Calculations with PBE in VASP 6.6.1 gave the elastic constant C12 and elastic constant C11 of 16 elemental crystals, which are collected in this table.

```
crystal        C12 (GPa)  C11 (GPa)
In (Pm-3m)          9.30       73.6
Sn (P6_3/mmc)      24.10       67.5
Tc (hcp)          224.02      489.8
Bi (Pm-3m)          9.29      118.9
Rb (bcc)            2.72        3.0
Au (hcp)          132.29      175.0
Cd (fcc)           30.46       58.8
Ni (fcc)          156.07      274.1
Sn (diamond)       26.18       54.8
Si (P6_3/mmc)      48.94      181.8
Te (Pm-3m)         29.42       92.4
Cd (R-3m)          39.71       58.3
La (fcc)           18.55       38.2
Tl (hcp)           24.08       28.8
Re (fcc)          275.47      562.6
Cu (hcp)          118.13      209.8
```

The elastic constant C12 tended to follow the elastic constant C11. Crystals whose elastic constant C11 was higher generally showed a higher elastic constant C12. Bi and Sn (diamond) went against this. With an elastic constant C11 of 118.9 GPa, Bi exceeded Sn (diamond), at 54.8 GPa, yet the elastic constant C12 of Bi was 9.29 GPa and thus lower than the 26.18 GPa of Sn (diamond).